Calculated values for crystals of space group P-4m2, band gap and mean nearest-neighbour distance

Using r2SCAN in VASP, we computed the band gap and mean nearest-neighbour distance of 15 crystals of space group P-4m2. The table summarizes what came out.

| crystal | band gap (eV) | mean nearest-neighbour distance (Å) |
|---|---|---|
| ScAlN2 | 2.5 | 1.9693 |
| InB3P4 | 0.2 | 2.0634 |
| Pt2NCl | 0.0 | 2.1379 |
| AlBAs2 | 1.0 | 2.2228 |
| Ga3CuAs2Te2 | 0.3 | 2.5011 |
| Mn3PtAs | 0.0 | 2.5042 |
| Ca3LaSi8 | 0.0 | 2.5564 |
| W7Mo | 0.0 | 2.6012 |
| TaW7 | 0.0 | 2.6130 |
| Ge2SnPb | 0.0 | 2.6880 |
| Ta5NbSb2 | 0.0 | 2.7132 |
| HfTiTe4 | 0.0 | 2.8450 |
| SrPdPt | 0.0 | 2.9237 |
| Li3MgIn4 | 0.0 | 3.0201 |
| La2ZnAgSb4 | 0.0 | 3.0383 |

Of the crystals listed, La2ZnAgSb4 has the largest mean nearest-neighbour distance (3.0383 Å) and ScAlN2 has the smallest mean nearest-neighbour distance (1.9693 Å). Sorting by mean nearest-neighbour distance and by band gap gives broadly opposite orders, since crystals with a larger mean nearest-neighbour distance tend to have a smaller band gap. AlBAs2 and InB3P4 go against this tendency. The mean nearest-neighbour distance of AlBAs2 (2.2228 Å) is larger than that of InB3P4 (2.0634 Å), yet its band gap (1.0 eV) is larger than the band gap of InB3P4 (0.2 eV). A second exception is Ga3CuAs2Te2, which has a larger mean nearest-neighbour distance than Pt2NCl (2.5011 Å against 2.1379 Å), yet its band gap is larger than that of Pt2NCl (0.3 eV against 0.0 eV).